### Density and volume per atom across a set of crystals of space group Pm-3m

The following table summarises calculated density and volume per atom for 16 crystals of space group Pm-3m, obtained with RPBE in VASP 6.6.1. The mean atomic mass given in the table is not a calculated result but follows directly from the chemical formula.

```
crystal	mean atomic mass (u)	density (g/cm³)	volume per atom (Å³)
Ir	192	18.5	17.3
Au	197	15.2	21.5
Ta	181	14.3	21.0
Pd3PbC	108	11.0	16.2
Lu	175	8.3	34.9
Nb	93	7.5	20.6
Cu	64	7.3	14.6
Cr	52	6.6	13.1
Sn	119	6.5	30.2
Te	128	6.3	33.6
As	75	6.0	20.7
La	139	5.9	38.9
P	31	3.5	14.7
B	11	2.6	6.8
Al	27	2.2	20.5
Be	9	1.4	10.5
```

Of the crystals listed, La has the largest volume per atom (38.9 Å³), while the smallest volume per atom belongs to B (6.8 Å³). Sorting the crystals by volume per atom reveals a general tendency for the mean atomic mass to be higher where the volume per atom is larger.

The trend does not hold for every pair. For Sn the volume per atom is 30.2 Å³, larger than the 17.3 Å³ of Ir, but the mean atomic mass of Sn is 119 u, which is lower than the 192 u found for Ir. Although the volume per atom of Ta (21.0 Å³) is close to that of As (20.7 Å³), the mean atomic mass is 181 u for the one and 75 u for the other.